Table of transverse speed of sound, Poisson's ratio, effective electron mass and minimum optical phonon frequency for crystals of space group Pm

The following table gives the transverse speed of sound, Poisson's ratio, effective electron mass and minimum optical phonon frequency for 15 crystals of space group Pm. The values are results of PBEsol calculations run in VASP.

| crystal | transverse speed of sound (km/s) | Poisson's ratio | electron mass (mₑ) | min. optical phonon at Γ (cm⁻¹) |
|---|---|---|---|---|
| Al4PN3 | 5.2 | 0.2749 | 0.25 | 151 |
| Si7SnC8 | 6.5 | 0.1872 | 0.34 | 120 |
| Si7PbC8 | 5.8 | 0.1923 | 0.27 | 90 |
| Al7GaP8 | 4.2 | 0.2790 | 0.33 | 89 |
| YGaIn2N4 | 2.8 | 0.3440 | 0.12 | 83 |
| Al3BAs2P2 | 3.9 | 0.2575 | 0.36 | 76 |
| MgZnCd2O4 | 2.2 | 0.3877 | 0.14 | 67 |
| Al8As5P3 | 3.6 | 0.2720 | 0.31 | 61 |
| Mg2ZnCdS4 | 2.5 | 0.3555 | 0.19 | 52 |
| Zn4Te3Se | 2.1 | 0.3015 | 0.10 | 38 |
| MgZn2CdSe4 | 2.0 | 0.3394 | 0.11 | 37 |
| TaNbV2O10 | 3.1 | 0.3546 | 0.81 | 35 |
| ZnCd3Se4 | 1.8 | 0.3576 | 0.06 | 33 |
| MgZnCd2Te4 | 1.7 | 0.3381 | 0.09 | 29 |
| MgZn2CdTe4 | 1.8 | 0.3272 | 0.10 | 29 |

Among the entries, Si7SnC8 has the highest transverse speed of sound, at 6.5 km/s, and MgZnCd2Te4 has the lowest transverse speed of sound, at 1.7 km/s. Ordering the crystals by minimum optical phonon frequency shows that the transverse speed of sound mostly follows. Those with a higher minimum optical phonon frequency usually have a higher transverse speed of sound.

The trend does not hold for all pairs. The minimum optical phonon frequency of MgZnCd2O4 is higher than that of TaNbV2O10 (67 cm⁻¹ against 35 cm⁻¹), but its transverse speed of sound is lower (2.2 km/s against 3.1 km/s). Separating out the 7 crystals that contain zinc gives a mean transverse speed of sound of 2.0 km/s for this subset and 4.4 km/s for the others. The results say nothing about whether every crystal listed can be produced. Some of them are known only from calculations.